# Table of transverse speed of sound and formation energy for crystals that contain scandium

Below are 11 crystals that contain scandium with their transverse speed of sound and formation energy. The values come from calculations with PET-OMat-S, run in UPET. These calculations do not tell whether each crystal can be made. Some of them exist only on paper.

```
crystal    structure  transverse speed of sound (km/s)  formation energy (eV/atom)
ScZrN2          Pmmn                               5.1                     -1.9335
YScN2           Imma                               5.0                     -1.8130
YSc3InN5        Cmmm                               4.7                     -1.4203
Y2ScInN4        C2/m                               4.0                     -1.2855
Sc2InN3         Immm                               4.5                     -1.1924
YScInN3         C2/m                               4.0                     -1.1259
LuScC3N6          Cm                               3.4                     -0.8210
ScInN2           R3m                               3.1                     -0.8102
YSc2In3N6         Cm                               3.8                     -0.7877
ScZr3N          Cmcm                               3.0                     -0.7327
LuSc3Os8        P3m1                               2.0                     -0.3933
```

At 5.1 km/s, the transverse speed of sound of ScZrN2 is the highest here. The transverse speed of sound of LuSc3Os8, 2.0 km/s, is the lowest. A higher formation energy goes with a lower transverse speed of sound in most cases here. Not every pair fits. For Sc2InN3 the formation energy is -1.1924 eV/atom, for Y2ScInN4 it is -1.2855 eV/atom, so Sc2InN3 has the higher formation energy. Its transverse speed of sound, 4.5 km/s, is still higher than that of Y2ScInN4, 4.0 km/s.